For 10 crystals that contain vanadium, the table gives the degree of spin polarisation near the Fermi level, density of states near the Fermi level and Fermi velocity calculated with LDA in FLEUR. Structures used here come from an earlier relaxation with PBEsol. The mean atomic mass is not a calculated result but follows from the formula.

| crystal | structure | degree of spin polarisation (%) | mean atomic mass (u) | DOS within 0.2 eV of the Fermi level (states/eV per atom) | mean Fermi velocity (×10⁵ m/s) |
|---|---|---|---|---|---|
| VCo3 | I4/mmm | 4.33 | 56.9 | 1.323 | 2.07 |
| LuVCd | I4mm | 8.70 | 112.8 | 1.463 | 1.72 |
| VAlN2 | P-4m2 | 38.46 | 26.5 | 0.771 | 2.07 |
| VGaPt2 | Heusler | 40.53 | 127.7 | 1.242 | 2.52 |
| VFe | CsCl type | 58.46 | 53.4 | 1.508 | 2.58 |
| VCdFe2 | Heusler | 69.02 | 68.8 | 0.889 | 1.71 |
| VPt3 | Cu3Au type | 73.12 | 159.0 | 1.096 | 2.64 |
| VPtSi | half-Heusler | 79.49 | 91.4 | 0.883 | 1.76 |
| VCl2 | fluorite | 99.92 | 40.6 | 0.717 | 2.07 |
| VF2 | fluorite | 100.00 | 29.6 | 0.660 | 1.90 |

Degree of spin polarisation near the Fermi level ranges from 4.33 % for VCo3 to 100.00 % for VF2. In most cases, the crystals whose degree of spin polarisation near the Fermi level is higher have a lower density of states near the Fermi level. Not every pair follows this. For VPt3, the degree of spin polarisation near the Fermi level is higher than for VAlN2 (73.12 % against 38.46 %), but the density of states near the Fermi level is higher (1.096 states/eV per atom against 0.771 states/eV per atom).